Using PBE0 in the unnamed plane-wave code, we calculated the band gaps of 15 crystals of two elements, and the results are collected in the table below. The figure for mean atomic mass is no product of the calculations: the formula fixes it.

| crystal | structure | mean atomic mass (u) | band gap (eV) |
|---|---|---|---|
| RbAu | CsCl type | 141 | 0.86 |
| PbO | zinc blende | 112 | 1.74 |
| InPd | CsCl type | 111 | 0.00 |
| NbTe | WC type | 110 | 0.00 |
| Ag2S | Cmcm | 83 | 2.57 |
| HfO2 | fluorite | 70 | 6.16 |
| CdCl2 | R-3m | 61 | 5.52 |
| MgSe | rock salt | 52 | 3.35 |
| GeS2 | I-42d | 46 | 4.49 |
| ZrO2 | Pca2_1 | 41 | 6.27 |
| ZnO | wurtzite | 41 | 3.22 |
| AlCl3 | C2/m | 33 | 7.68 |
| BP | P6_3/mmc | 21 | 1.92 |
| Al2O3 | R3m | 20 | 6.80 |
| Li2S | antifluorite | 15 | 5.03 |

A larger band gap tends to go with a lower mean atomic mass in this table. The trend is not without exceptions. The band gap of HfO2 is larger than that of BP, 6.16 eV compared with 1.92 eV, but the mean atomic mass of HfO2 is higher: 70 u against 21 u. CdCl2 and ZnO break the pattern too: CdCl2 has the larger band gap (5.52 eV against 3.22 eV), yet its mean atomic mass, at 61 u, is higher than that of ZnO (41 u).